For each of 7 films that contain calcium, the table lists the electron affinity and band gap. These are computed values, obtained with PBE as implemented in Quantum ESPRESSO.

\begin{tabular}{lrrrr}
\hline
crystal & crystal structure & film & electron affinity (eV) & band gap (eV) \\
\hline
CaAl2Ge2(11-20) & P-3m1 & 8.4 Å & 3.50 & 0.3 \\
CaCd2As2(11-20) & P-3m1 & 8.9 Å & 3.87 & 0.4 \\
CaLaAlO4(100) & I4mm & 5.6 Å & 1.94 & 2.0 \\
Ba2CaMoO6(110) & Fm-3m & 6.0 Å & 2.22 & 2.5 \\
CaHF(110) & half-Heusler & 7.7 Å & 1.02 & 3.9 \\
CaSeO3(110) & Pnma & 10.3 Å & 2.00 & 4.1 \\
CaF2(010) & Pnma & 7.3 Å & 1.43 & 6.6 \\
\hline
\end{tabular}

No crystal in the table exceeds the electron affinity of CaCd2As2(11-20), which is 3.87 eV, and none falls below that of CaHF(110), which is 1.02 eV. On the whole, a larger electron affinity goes together with a smaller band gap in this table. One exception is CaCd2As2(11-20). Its electron affinity is larger than that of CaAl2Ge2(11-20) (3.87 eV against 3.50 eV), and still its band gap, at 0.4 eV, is larger than that of CaAl2Ge2(11-20), at 0.3 eV.